PBEsol calculations with VASP were performed for 18 crystals with the half-Heusler structure, and the resulting linear thermal expansion coefficient at 300 K and minimum direct gap are given in the table.

```
crystal  linear thermal expansion at 300 K (×10⁻⁶/K)  minimum direct gap (eV)
TaFeSb                                             6                      1.5
TiPtSi                                             6                      1.7
NbFeSb                                             7                      1.2
ZrPtGe                                             7                      1.9
HfNiSi                                             7                      1.1
ZrPdSi                                             7                      1.2
TiNiSi                                             7                      1.3
ZrCoAs                                             8                      2.0
HfNiGe                                             8                      1.2
ZrPdSn                                             8                      1.0
ScAuSi                                             9                      1.6
LuNiSb                                            10                      1.2
YNiSb                                             11                      1.3
LiMgN                                             13                      2.4
LiMgP                                             14                      2.4
LiZnP                                             15                      1.6
LiCdP                                             15                      0.7
CaMgGe                                            15                      1.1
```

The minimum direct gap and the linear thermal expansion coefficient at 300 K of the listed crystals do not appear to be correlated in any clear way. A mean minimum direct gap of 2.0 eV is found for the 3 crystals that contain magnesium, and of 1.4 eV for the others.